Crystals of space group Pmc2_1 and their density and volume per atom

We calculated density and volume per atom for 11 crystals of space group Pmc2_1 with PET-OMAD-S, using UPET, and put the results in the table below. The mean atomic mass follows directly from the chemical formula, so no calculation was needed for it.

| crystal | density (g/cm³) | mean atomic mass (u) | volume per atom (Å³) |
|---|---|---|---|
| MgCdTe2 | 4.814 | 97.98 | 33.8 |
| GaAlN2 | 4.738 | 31.18 | 10.9 |
| PdRuGe2 | 9.743 | 88.19 | 15.0 |
| CoNiSiGe | 7.393 | 54.59 | 12.3 |
| TaNbO5 | 4.803 | 50.55 | 17.5 |
| Ga3AlN4 | 5.439 | 36.52 | 11.2 |
| FeNiB2 | 7.365 | 34.04 | 7.7 |
| GaInSbN | 6.358 | 80.08 | 20.9 |
| CuAgAs2S2 | 5.142 | 64.23 | 20.7 |
| YNbSi2 | 5.603 | 59.50 | 17.6 |
| MoSnO5 | 4.384 | 42.09 | 15.9 |

Roughly speaking, crystals with a higher mean atomic mass tend to have a larger volume per atom too. One exception is PdRuGe2 against YNbSi2: PdRuGe2 has the higher mean atomic mass (88.19 u versus 59.50 u), but its volume per atom is smaller, 15.0 Å³ versus 17.6 Å³. The range of volume per atom runs from 7.7 Å³ for FeNiB2 up to 33.8 Å³ for MgCdTe2.